Table of calculated volume per atom, density and formation energy for crystals that contain nickel

For 10 crystals that contain nickel, the volume per atom, density and formation energy were calculated with vdW-DF-cx. The calculations were performed with VASP, and the results are collected in the table. The mean atomic mass depends only on the chemical formula and is therefore not a result of the calculations.

```
crystal,structure,volume per atom (Å³),mean atomic mass (u),density (g/cm³),formation energy (eV/atom)
NiPdGe2,P2_1/m,14.793,78,8.71,-0.41
Ta8Ni3Pt,P422,15.820,152,15.91,-0.29
Nb2CoNi2Si4,P3m1,14.438,53,6.06,-0.23
CoNi2Mo2Si4,P3m1,13.859,53,6.40,-0.11
Fe2Co3Ni3,P-4m2,10.619,58,9.08,-0.04
Co3Ni3CuPt,P-4m2,11.224,76,11.31,0.02
MnFeCoNi,Pmmm,10.421,57,9.10,0.04
Mn2Fe4CoNi,Pmmm,11.098,56,8.43,0.07
Fe2Ni3Au3,P-4m2,13.388,110,13.62,0.11
NiMo,CsCl type,13.006,77,9.87,0.27
```

Of the crystals listed, Ta8Ni3Pt has the highest density (15.91 g/cm³) and Nb2CoNi2Si4 the lowest density (6.06 g/cm³). The densities and mean atomic masses in the table are broadly correlated: crystals with a higher density mostly show a higher mean atomic mass.

Counter to this tendency, the mean atomic mass of Co3Ni3CuPt (76 u) is lower than that of NiPdGe2 (78 u), even though the density of Co3Ni3CuPt is higher (11.31 g/cm³ vs 8.71 g/cm³). NiPdGe2 is less dense than Co3Ni3CuPt even though its atoms are heavier on average. This follows from the volume per atom, which is 14.793 Å³ for NiPdGe2 and 11.224 Å³ for Co3Ni3CuPt. Averaged over the 6 crystals that contain cobalt, the density is 8.40 g/cm³. For the other crystals, the average is 12.03 g/cm³.